# Crystals that contain iron: calculated maximum atomic spin moment, degree of spin polarisation near the Fermi level and density of states near the Fermi level

Listed below are 12 crystals that contain iron together with their maximum atomic spin moment, degree of spin polarisation near the Fermi level and density of states near the Fermi level. These values were obtained from calculations with PBE performed in SIESTA. Values of the mean atomic mass were taken from the chemical formula and did not come from the calculations.

```
crystal     structure  max. spin moment of an atom (μB)  degree of spin polarisation (%)  DOS within 0.2 eV of the Fermi level (states/eV per atom)  mean atomic mass (u)
FeMo3N4          P2/m                               2.7                                1                                                       0.58                    50
V2MnFe         P4/mmm                               1.1                               48                                                       0.86                    53
FeCu2H6         Fm-3m                               1.1                               68                                                       0.47                    21
FeCo3Si4           R3                               0.5                               54                                                       0.62                    43
Fe2NiPt          P3m1                               2.9                               65                                                       1.01                    91
Zn4FeCu        P6/mmm                               2.6                               57                                                       0.48                    63
FeNi4Cu2Pt       P4mm                               3.0                               53                                                       0.88                    77
FePt3            C2/m                               3.2                               32                                                       1.06                   160
Fe2Ni5Pt         Pmmm                               3.0                               57                                                       0.75                    75
FeCo3B2          Fmm2                               2.3                               50                                                       0.93                    42
FeB              Pnma                               1.3                               61                                                       0.81                    33
CdFe4PbB4        Cmmm                               1.2                               10                                                       0.60                    59
```

Among these crystals, FeMo3N4 had the lowest degree of spin polarisation near the Fermi level (1 %) and FeCu2H6 the highest (68 %). Ordering the crystals by degree of spin polarisation near the Fermi level did not bring their mean atomic mass into any evident pattern.